Reading a table of crystals that contain cobalt: volume per atom and density

The volume per atom and density of 9 crystals that contain cobalt appear in the table that follows. They come from calculations with PBEsol, carried out in Quantum ESPRESSO 7.5. We should add that the mean atomic mass comes from the formula of each crystal rather than from the calculations.

| crystal | structure | mean atomic mass (u) | volume per atom (Å³) | density (g/cm³) |
|---|---|---|---|---|
| SrCoAsO2 | P4/mmm | 50.7 | 14.57 | 5.78 |
| MgCoPb2O4 | P4/mmm | 70.2 | 14.24 | 8.19 |
| Co9S8 | Fm-3m | 46.3 | 13.16 | 5.84 |
| Co3NiSi8 | Pm-3m | 38.3 | 12.56 | 5.07 |
| V12FeCoNi2 | Fm-3 | 52.7 | 12.14 | 7.21 |
| TiCo6Si3Ge3 | P6mm | 54.1 | 11.92 | 7.54 |
| CoNi2Pd | P2/m | 70.7 | 11.63 | 10.10 |
| TaCo6W | Fm-3m | 89.8 | 11.32 | 13.17 |
| TiCo6Mo | P4/mmm | 62.2 | 10.97 | 9.41 |

As a general tendency, where the volume per atom is larger, the density is lower. This does not hold for every pair. Although the volume per atom of MgCoPb2O4 (14.24 Å³) is larger than that of Co3NiSi8 (12.56 Å³), the density of MgCoPb2O4 is higher: 8.19 g/cm³ against 5.07 g/cm³. Even with its larger volume per atom, MgCoPb2O4 is denser than Co3NiSi8. This is explained entirely by the mean atomic mass, 70.2 u for MgCoPb2O4 compared with 38.3 u for Co3NiSi8, because density equals mean atomic mass over volume per atom. No crystal in the table exceeds the volume per atom of SrCoAsO2, which is 14.57 Å³, and none falls below that of TiCo6Mo, which is 10.97 Å³.